Calculated bulk modulus, density, Poisson's ratio and volume per atom of crystals of space group P-4m2

What follows are 9 crystals of space group P-4m2 with their bulk modulus, density, Poisson's ratio and volume per atom. Every value comes from our own LDA calculations in SIESTA.

<table>
<tr><th>crystal</th><th>bulk modulus (GPa)</th><th>density (g/cm³)</th><th>Poisson's ratio</th><th>volume per atom (Å³)</th></tr>
<tr><td>Hg2SeS</td><td>63.3</td><td>7.9</td><td>0.41</td><td>26.9</td></tr>
<tr><td>MgHgSe2</td><td>54.4</td><td>5.9</td><td>0.39</td><td>26.9</td></tr>
<tr><td>In2BiP</td><td>50.8</td><td>6.3</td><td>0.33</td><td>30.7</td></tr>
<tr><td>In2BiAs</td><td>47.5</td><td>6.6</td><td>0.33</td><td>32.3</td></tr>
<tr><td>In2BiSb</td><td>43.1</td><td>6.5</td><td>0.32</td><td>35.6</td></tr>
<tr><td>LiAgSnN2</td><td>106.5</td><td>6.4</td><td>0.31</td><td>13.5</td></tr>
<tr><td>InAlSb2</td><td>52.5</td><td>5.1</td><td>0.28</td><td>31.2</td></tr>
<tr><td>Al2BiAs</td><td>57.4</td><td>5.2</td><td>0.27</td><td>26.8</td></tr>
<tr><td>B2AsN</td><td>212.0</td><td>4.9</td><td>0.16</td><td>9.3</td></tr>
</table>

Where the Poisson's ratio is higher, the density is usually higher too. For MgHgSe2 and In2BiSb the rule breaks down. The Poisson's ratio is 0.39 for MgHgSe2 and 0.32 for In2BiSb, while the density is 5.9 g/cm³ for MgHgSe2 and 6.5 g/cm³ for In2BiSb, so the density of MgHgSe2 is lower. For the 3 entries that contain arsenic, the mean Poisson's ratio comes to 0.25. For all other entries it is 0.34. No crystal in the table has a Poisson's ratio above that of Hg2SeS (0.41) or below that of B2AsN (0.16).